Calculated substitution energy, change in volume per atom and distance to the site's neighbours of point defects in crystals that contain indium

The table that follows gathers 13 point defects in crystals that contain indium together with their substitution energy, change in volume per atom and distance to the site's neighbours. The values are not measured but calculated, with PBE as implemented in VASP 6.6.1.

| crystal | crystal structure | defect | substitution energy (eV) | change in volume (%) | mean distance to neighbours (Å) |
|---|---|---|---|---|---|
| InF3 | R-3c | Cd-doped, cell of 32 atoms | 4.256 | 0.045 | 2.18 |
| GaIn3N4 | P-43m | Cd-doped, cell of 32 atoms | 2.859 | 2.248 | 2.27 |
| Ga3In3As2P4 | P3m1 | Sb-doped, cell of 36 atoms | 0.692 | 1.377 | 2.77 |
| In2PN | P3m1 | Zn-doped, cell of 36 atoms | 0.606 | -1.558 | 2.29 |
| Al5InP6 | Cm | Ga-doped, cell of 24 atoms | 0.460 | 0.029 | 2.39 |
| AlGa3In2N6 | P3m1 | Ti-doped, cell of 48 atoms | 0.340 | 1.095 | 1.99 |
| Ga2InSb3 | P3m1 | S-doped, cell of 24 atoms | 0.047 | -1.260 | 2.64 |
| AlInSbAs | R3m | Ga-doped, cell of 28 atoms | -0.045 | -1.471 | 2.59 |
| LuInCu2 | Heusler | Al-doped, cell of 32 atoms | -0.263 | -0.986 | 2.71 |
| In4SbAsP2 | R3m | Mg-doped, cell of 32 atoms | -0.545 | -0.831 | 2.65 |
| AlGaIn2O6 | P-6m2 | Si-doped, cell of 30 atoms | -0.832 | -2.832 | 1.87 |
| In2BAs2P | I-4m2 | Ge-doped, cell of 30 atoms | -1.617 | 3.700 | 2.69 |
| InN | rock salt | Zr-doped, cell of 32 atoms | -3.741 | 0.906 | 2.29 |

I can see no clear relation between distance to the site's neighbours and change in volume per atom in this table. No crystal in the table exceeds Ge-doped In2BAs2P in change in volume per atom (3.700 %), and none falls below Si-doped AlGaIn2O6 (-2.832 %).

The defect energies here assume that any atom added or removed is exchanged with its pure element. The defects themselves are neutral.